# Computed surface energy and density of states near the Fermi level for films with (010) faces that contain magnesium

The table below lists the surface energy and density of states near the Fermi level of 6 films with (010) faces that contain magnesium, all calculated with PBE in Quantum ESPRESSO 7.5.

| crystal | crystal structure | film | surface energy (J/m²) | DOS within 0.2 eV of the Fermi level (states/eV per atom) |
|---|---|---|---|---|
| MgCu2O3(010) | Pmmn | 14.3 Å | 1.197 | 0.4 |
| Ca6MgAu(010) | C2/m | 8.7 Å | 0.359 | 1.0 |
| Li3Mg2(010) | C2/m | 9.6 Å | 0.579 | 0.5 |
| Mg5Cd(010) | C2/m | 14.3 Å | 0.739 | 0.4 |
| BaSrMg2(010) | Cm | 4.1 Å | 0.468 | 1.2 |
| MgAl2(010) | Cmmm | 18.9 Å | 0.752 | 0.4 |

The density of states near the Fermi level and the surface energy largely run against each other here: a higher density of states near the Fermi level usually comes with a lower surface energy. One exception is given by BaSrMg2(010) and Ca6MgAu(010): the density of states near the Fermi level is higher for BaSrMg2(010) (1.2 states/eV per atom) than for Ca6MgAu(010) (1.0 states/eV per atom), while the surface energy is higher for BaSrMg2(010) (0.468 J/m²) than for Ca6MgAu(010) (0.359 J/m²).